Calculated values of formation energy and effective electron mass for crystals that contain strontium

For 13 crystals that contain strontium, the table gives the formation energy and effective electron mass as we calculate them with LDA, using SIESTA. The column of mean atomic masses needs no calculation, since the formula fixes it.

| crystal | mean atomic mass (u) | formation energy (eV/atom) | electron mass (mₑ) |
|---|---|---|---|
| SrZrAl2O6 (I-42m) | 33 | −3.563 | 1.201 |
| SrCaZr2O6 (I-42m) | 41 | −3.779 | 0.914 |
| Sr2TiSnO6 (I4/m) | 44 | −3.173 | 0.584 |
| NaSrP (P-62m) | 47 | −0.927 | 0.254 |
| SrSnO3 (P4/mbm) | 51 | −2.687 | 0.275 |
| SrSnO3 (cubic perovskite) | 51 | −2.567 | 0.186 |
| SrMo2PbO8 (I-4) | 51 | −2.547 | 1.665 |
| SrWO4 (I4_1/a) | 56 | −3.046 | 2.916 |
| SrHfO3 (P4/mbm) | 63 | −3.961 | 0.462 |
| Sr2HfPbO6 (C2/m) | 66 | −3.062 | 0.379 |
| Sr3PbO4 (I4mm) | 67 | −2.588 | 0.576 |
| Ba3SrTa2O9 (P-3m1) | 67 | −3.513 | 0.671 |
| BaSrHf2O6 (P4/mmm) | 68 | −3.955 | 0.438 |

SrWO4 has the largest effective electron mass in the table, 2.916 mₑ, and SrSnO3 (cubic perovskite) has the smallest effective electron mass, 0.186 mₑ. We find no clear link between formation energy and effective electron mass here. The formation energy of SrWO4 is −3.046 eV/atom and that of Sr2HfPbO6 is −3.062 eV/atom, almost the same, yet the effective electron mass differs clearly, 2.916 mₑ against 0.379 mₑ.